## Minimum direct gap and mean nearest-neighbour distance of crystals of space group Pa-3, calculated values

The table lists the minimum direct gap and mean nearest-neighbour distance of 10 crystals of space group Pa-3, calculated with PBE in GPAW.

| crystal | minimum direct gap (eV) | mean nearest-neighbour distance (Å) |
|---|---|---|
| GaP | 0.18 | 2.36 |
| SnTe2O6 | 3.31 | 1.91 |
| SnS2O6 | 2.05 | 1.62 |
| AlAs | 0.31 | 2.44 |
| MgF2 | 6.73 | 2.05 |
| ZnSe2 | 0.96 | 2.49 |
| RuS2 | 0.81 | 2.27 |
| MgO2 | 3.92 | 1.70 |
| ZnS2 | 1.76 | 2.24 |
| SnSe2O6 | 2.72 | 1.77 |

The minimum direct gap spans from 0.18 eV for GaP to 6.73 eV for MgF2. The minimum direct gap mostly decreases as the mean nearest-neighbour distance increases.

MgF2 departs from this trend. Its mean nearest-neighbour distance is larger than that of SnS2O6 (2.05 Å against 1.62 Å), yet its minimum direct gap is larger (6.73 eV against 2.05 eV). Going down the group (SnS2O6 2.05 eV, SnSe2O6 2.72 eV, SnTe2O6 3.31 eV), the minimum direct gap increases at every step.